### Table of films that contain fluorine with their computed surface energy and minimum direct gap

Let's start with the table. It holds the surface energy and minimum direct gap of 9 films that contain fluorine, all computed with PBEsol in VASP.

```
crystal         crystal structure    film  surface energy (J/m²)  minimum direct gap (eV)
LiSbBr2F2(100)             Pmn2_1   7.8 Å                  0.086                    3.103
CsKSiF6(110)                F-43m   9.1 Å                  0.135                    6.630
SnF2(101)                P4_12_12   8.6 Å                  0.138                    3.601
ZnF2(110)                  rutile  13.3 Å                  0.458                    2.956
LuF3(0001)                  P-3c1   3.4 Å                  0.529                    6.185
LaSeF(11-20)             P6_3/mmc   4.2 Å                  0.556                    1.853
PtF4(100)                    Fdd2  13.9 Å                  0.715                    0.895
BaSrNF(11-20)                 R3m   5.8 Å                  0.851                    0.456
ZrNF(001)                  P2_1/c   5.3 Å                  2.094                    1.436
```

In general, a higher surface energy comes with a smaller minimum direct gap in this table, with some exceptions. LuF3(0001) and LiSbBr2F2(100) go against the trend. LuF3(0001) has the higher surface energy of the two (0.529 J/m² versus 0.086 J/m²), but its minimum direct gap of 6.185 eV is larger than the 3.103 eV we get for LiSbBr2F2(100).